Computed values of minimum direct gaps for crystals that contain gallium

The table below lists the minimum direct gaps of 18 crystals that contain gallium, calculated with HSE06 in VASP 6.6.1. Prior to these calculations, all structures had been relaxed using r2SCAN. Unlike the other columns, the mean atomic mass is not obtained from the calculations but from the composition.

<table>
<tr><th>crystal</th><th>structure</th><th>mean atomic mass (u)</th><th>minimum direct gap (eV)</th></tr>
<tr><td>GaIn3Sb4</td><td>Pmm2</td><td>112.65</td><td>0.29</td></tr>
<tr><td>GaIn3As4</td><td>Pmm2</td><td>89.23</td><td>0.51</td></tr>
<tr><td>Al2GaInSb4</td><td>P3m1</td><td>90.69</td><td>0.59</td></tr>
<tr><td>AlGa2Sb2P</td><td>P3m1</td><td>73.49</td><td>0.78</td></tr>
<tr><td>GaInAsP</td><td>R3m</td><td>72.61</td><td>1.15</td></tr>
<tr><td>Ga5SbAs3P</td><td>Cm</td><td>72.61</td><td>1.26</td></tr>
<tr><td>Ga5SbAs2P2</td><td>Imm2</td><td>68.22</td><td>1.33</td></tr>
<tr><td>Al2Ga2SbAs3</td><td>Pm</td><td>67.49</td><td>1.38</td></tr>
<tr><td>AlGa5As6</td><td>P3m1</td><td>68.76</td><td>1.52</td></tr>
<tr><td>GaIn3P4</td><td>Pmm2</td><td>67.26</td><td>1.57</td></tr>
<tr><td>AlGaIn4N6</td><td>Cm</td><td>53.34</td><td>1.71</td></tr>
<tr><td>AlGa2As3</td><td>I-4m2</td><td>65.20</td><td>1.77</td></tr>
<tr><td>GaInP2</td><td>P-4m2</td><td>61.62</td><td>1.79</td></tr>
<tr><td>AlGaIn2P4</td><td>Cm</td><td>56.28</td><td>2.10</td></tr>
<tr><td>Al3GaAsP3</td><td>Pmm2</td><td>39.81</td><td>2.24</td></tr>
<tr><td>Al2Ga3P5</td><td>R3m</td><td>41.80</td><td>2.76</td></tr>
<tr><td>GaInO3</td><td>C2/m</td><td>46.51</td><td>3.11</td></tr>
<tr><td>ScNb2GaO8</td><td>C222</td><td>35.71</td><td>3.33</td></tr>
</table>

Of the crystals in the table, ScNb2GaO8 has the largest minimum direct gap (3.33 eV) and GaIn3Sb4 the smallest (0.29 eV). In most cases, a crystal with a larger minimum direct gap has a lower mean atomic mass.

Comparing GaInP2 with AlGaIn4N6 gives a counterexample. The minimum direct gap is larger for GaInP2 (1.79 eV against 1.71 eV), while the mean atomic mass is higher (61.62 u against 53.34 u). The same departure is seen for GaInO3 relative to Al3GaAsP3. Although GaInO3 has the larger minimum direct gap (3.11 eV against 2.24 eV for Al3GaAsP3), its mean atomic mass, 46.51 u, is higher than that of Al3GaAsP3, which is 39.81 u. For the 6 entries that contain antimony, the minimum direct gap averages 0.94 eV. The remaining entries average 1.96 eV. For GaIn3P4 1.57 eV, GaIn3As4 0.51 eV, GaIn3Sb4 0.29 eV, which differ only by one element taken down its group, the minimum direct gap falls from each member to the next.